# Maximum shift of a host atom and defect formation energy for a set of point defects in crystals that contain phosphorus

Calculations with SevenNet-l3i5 in SevenNet 0.13.0 provide the maximum shift of a host atom and defect formation energy of the 14 point defects in crystals that contain phosphorus shown in the table below.

| crystal | crystal structure | defect | max. shift of a host atom (Å) | defect formation energy (eV) |
|---|---|---|---|---|
| AlGaPN | P3m1 | Ga-on-N antisite, cell of 36 atoms | 0.390 | 1.9 |
| In4As2PN | Cm | O interstitial, cell of 33 atoms | 0.574 | -1.2 |
| ZnSiP2 | I-42d | Si-on-Zn antisite, cell of 32 atoms | 0.088 | 1.3 |
| Al2Ga3InP6 | Pm | In-on-Al antisite (site 1 of 2), cell of 24 atoms | 0.156 | 1.0 |
| Ga3AsP2 | P3m1 | P-on-Ga antisite (next to 3 As and 1 P), cell of 24 atoms | 0.149 | 1.6 |
| AlB3P4 | P-4m2 | P vacancy (next to 2 B), cell of 31 atoms | 0.393 | 2.8 |
| AlGaInP3 | Cm | Ga vacancy, cell of 35 atoms | 0.253 | 3.4 |
| Al3InAs3P | Amm2 | P-on-Al antisite (next to 4 As), cell of 32 atoms | 0.064 | 1.9 |
| Ga2AsP | F-43m | P-on-Ga antisite (next to 2 As and 2 P), cell of 32 atoms | 0.089 | 1.8 |
| Ga2InSb2P | Imm2 | Sb-on-Ga antisite (next to 2 P and 2 Sb), cell of 30 atoms | 0.357 | 1.1 |
| Na6BiP | P-6m2 | Na vacancy (3-fold site), cell of 23 atoms | 0.237 | 0.7 |
| AlGa2As2P | Pm | P-on-Al antisite (next to 1 As and 3 P), cell of 24 atoms | 0.077 | 2.4 |
| AlGa3P4 | P-4m2 | P-on-Ga antisite (site 2 of 2), cell of 32 atoms | 0.119 | 1.9 |
| Al3In5Sb6P2 | Pm | F interstitial, cell of 33 atoms | 0.197 | -2.9 |

In these data, knowledge of the maximum shift of a host atom gives little indication of the defect formation energy. Within this set, the highest defect formation energy belongs to the Ga vacancy in AlGaInP3 (3.4 eV), while the lowest defect formation energy is found for the F interstitial in Al3In5Sb6P2 (-2.9 eV). Separating out the 8 crystals that contain gallium gives a mean defect formation energy of 1.9 eV for this group and 0.4 eV for the others. Only neutral defects are treated here, and their energies are referenced to the pure elements with which atoms are exchanged.